Computed density and mean nearest-neighbour distance across crystals of space group P3m1

For 21 crystals of space group P3m1, the table gives density and mean nearest-neighbour distance. The values come from PBE calculations that I run in VASP.

| crystal | density (g/cm³) | mean nearest-neighbour distance (Å) |
|---|---|---|
| TaV2WCN3 | 11.0 | 2.1254 |
| CoPd | 10.3 | 2.5705 |
| ZrTaNbSe6 | 7.3 | 2.6810 |
| GaInBi2 | 6.8 | 2.8430 |
| GaAuTe2 | 6.8 | 2.7048 |
| Ti3Nb5C4 | 6.7 | 2.2921 |
| Ga2In3AsN6 | 6.2 | 2.0394 |
| CdHgS2 | 5.9 | 2.5798 |
| Zr3CoNi2Si3 | 5.9 | 2.4756 |
| NiCuSe2 | 5.9 | 2.3355 |
| MgHgTe2 | 5.6 | 2.8401 |
| Cd4Te3Se | 5.5 | 2.7960 |
| TiNbN2 | 5.5 | 1.9827 |
| AuSn2SbS5 | 5.4 | 2.6528 |
| TiAlCo | 5.2 | 2.4750 |
| Ga2InSb2P | 5.1 | 2.5817 |
| ZrSi3Ge4 | 4.1 | 2.4513 |
| MnCdS2 | 4.0 | 2.4583 |
| Si4Ge3C | 3.8 | 2.2258 |
| Sc3Al2BN6 | 3.3 | 1.8796 |
| RbLiS2 | 2.4 | 2.6180 |

The mean nearest-neighbour distance is largest for GaInBi2, at 2.8430 Å, and smallest for Sc3Al2BN6, at 1.8796 Å. Between the mean nearest-neighbour distance and the density, this table shows no clear relation. Nearly the same mean nearest-neighbour distance, 2.5705 Å for CoPd and 2.5798 Å for CdHgS2, comes here with clearly different values of density: 10.3 g/cm³ and 5.9 g/cm³. Keep in mind that PBE tends to give slightly larger volumes than measurements do, and therefore slightly low densities.